Calculated maximum zone-centre phonon frequency without LO shift, minimum optical phonon frequency and volume per atom of crystals of three elements

The table below lists the maximum zone-centre phonon frequency without LO shift, minimum optical phonon frequency and volume per atom of 8 crystals of three elements, which we calculate with SevenNet-0 in SevenNet 0.13.0.

```
crystal    structure  max. phonon at Γ, no LO shift (cm⁻¹)  min. optical phonon at Γ (cm⁻¹)  volume per atom (Å³)
KCaBi         P4/nmm                                164.49                            41.15                  42.0
CuPtMo2         Pmm2                                198.03                            51.08                  14.6
Nd2TeS2        P-3m1                                220.86                            61.34                  29.1
Mn2Co3Ni3       P4mm                                227.80                           104.05                  11.2
TiCo6Mo       P4/mmm                                232.55                            99.77                  11.6
ThOs2Si2      I4/mmm                                342.34                            58.52                  17.6
TiAl8Co4      I4/mmm                                400.01                            84.17                  13.5
TaPO4           Cmmm                                871.99                            15.39                   9.8
```

In most cases, a larger volume per atom goes together with a lower maximum zone-centre phonon frequency without LO shift. Compare ThOs2Si2 with Mn2Co3Ni3: ThOs2Si2 has the larger volume per atom, 17.6 Å³ against 11.2 Å³, while its maximum zone-centre phonon frequency without LO shift of 342.34 cm⁻¹ is higher than the 227.80 cm⁻¹ of Mn2Co3Ni3. The volume per atom ranges from 9.8 Å³ for TaPO4 to 42.0 Å³ for KCaBi. A mean volume per atom of 12.1 Å³ holds for the 3 crystals that contain cobalt, against 22.6 Å³ for the remaining ones.